Please find below the maximum atomic spin moment and density of states near the Fermi level of 11 crystals that contain aluminium, which I calculated with PBE in CP2K 2026.2. All structures had first been relaxed with PBEsol, and the calculations were made on those.

```
crystal               max. spin moment of an atom (μB)  DOS within 0.2 eV of the Fermi level (states/eV per atom)
CeAlSn (I4_1md)                                   0.00                                                       1.78
AlNi6Pt (P4/mmm)                                  0.38                                                       1.37
AlFe (P2_13)                                      2.07                                                       0.82
AlFe3Co2 (P4/mmm)                                 2.73                                                       0.77
VAlSe3 (R32)                                      2.38                                                       0.53
TiAlCoIr (P4mm)                                   0.94                                                       0.50
MnAl5Co2Ni2 (P4/mmm)                              2.36                                                       0.49
Al5Co2Pt3 (Cmmm)                                  0.81                                                       0.42
Al4CoNiIr2 (P4/mmm)                               0.56                                                       0.39
La2AlRuO6 (Fm-3m)                                 0.60                                                       0.37
YTiAl2O6 (P4/mmm)                                 1.17                                                       0.20
```

The density of states near the Fermi level does not follow the maximum atomic spin moment in any clear way here.